## Calculated mean nearest-neighbour distance and density of crystals of space group Pnma

The data set covers 9 crystals of space group Pnma. Their mean nearest-neighbour distance and density are computed values, from SevenNet-0+D3(BJ) calculations run in SevenNet.

```
crystal	mean nearest-neighbour distance (Å)	density (g/cm³)
Mg2SiO4	1.76	3.2
CaF2	2.32	3.5
Sr2Si	3.19	3.5
BaBr2	3.28	4.8
TaAsO5	1.76	5.0
CsPbBr3	3.11	5.1
Sb2Se3	2.71	6.1
Sb2Te3	2.94	6.6
BiSI	2.83	6.8
```

There is no discernible trend connecting density with mean nearest-neighbour distance in this set.